**Calculated band gaps for crystals that contain arsenic**

The table lists band gaps for 13 crystals that contain arsenic, calculated with r2SCAN+D3(BJ) in GPAW 26.7.0. The crystal structures had been relaxed with PBEsol before these calculations. The mean atomic mass is derived from the composition alone, not from the calculations.

| crystal | structure | band gap (eV) | mean atomic mass (u) |
|---|---|---|---|
| GaInAs2 | R3m | 0.1 | 84 |
| Ga8AsP7 | R3 | 0.4 | 53 |
| In2SbAs | P-4m2 | 0.0 | 107 |
| Al2AsP | Pmc2_1 | 2.0 | 40 |
| BiAs | NiAs type | 0.0 | 142 |
| Ga2AsP | Ima2 | 1.5 | 61 |
| Na6BiAs | P-6m2 | 0.3 | 53 |
| Al2Ga2SbAs3 | Amm2 | 0.7 | 67 |
| Al2SbAs | P3m1 | 0.8 | 63 |
| Al2In2AsP3 | Pm | 1.3 | 56 |
| SrCd2As2 | P-3m1 | 0.8 | 92 |
| Al4BiAs3 | P3m1 | 0.3 | 68 |
| InAs | wurtzite | 0.2 | 95 |

Mean band gap: 1.3 eV for the 4 entries that contain phosphorus, 0.4 eV for the rest. The mean atomic mass and the band gap tend to move in opposite directions across the table. Counterexample: SrCd2As2, mean atomic mass 92 u, band gap 0.8 eV, against Na6BiAs, mean atomic mass 53 u, band gap 0.3 eV. The mean atomic mass is higher for SrCd2As2, the band gap larger.